The lattice parameter a and band gap of crystals of space group I4_1/a that contain selenium

The table below lists the lattice parameter a and band gap of 9 crystals of space group I4_1/a that contain selenium, which I calculated with PBEsol in VASP 6.6.1.

| crystal | a (Å) | band gap (eV) |
|---|---|---|
| HfGeSe4 | 6.235 | 0.00 |
| CaMoSe4 | 6.368 | 0.00 |
| BaMoSe4 | 6.571 | 0.46 |
| CaWSe4 | 6.404 | 0.32 |
| BiAsSe4 | 6.402 | 0.00 |
| HfSnSe4 | 6.460 | 0.00 |
| SrMoSe4 | 6.471 | 0.22 |
| WAsSe4 | 6.491 | 0.00 |
| LaNbSe4 | 6.649 | 0.72 |

As a rough rule, the larger the band gap, the larger the lattice parameter a, with some exceptions. I would point to CaWSe4 and WAsSe4 as a case that goes against this. Although CaWSe4 has the larger band gap (0.32 eV, compared with 0.00 eV), its lattice parameter a (6.404 Å) is smaller than that of WAsSe4 (6.491 Å).

Band gaps calculated with PBEsol are usually smaller than measured ones.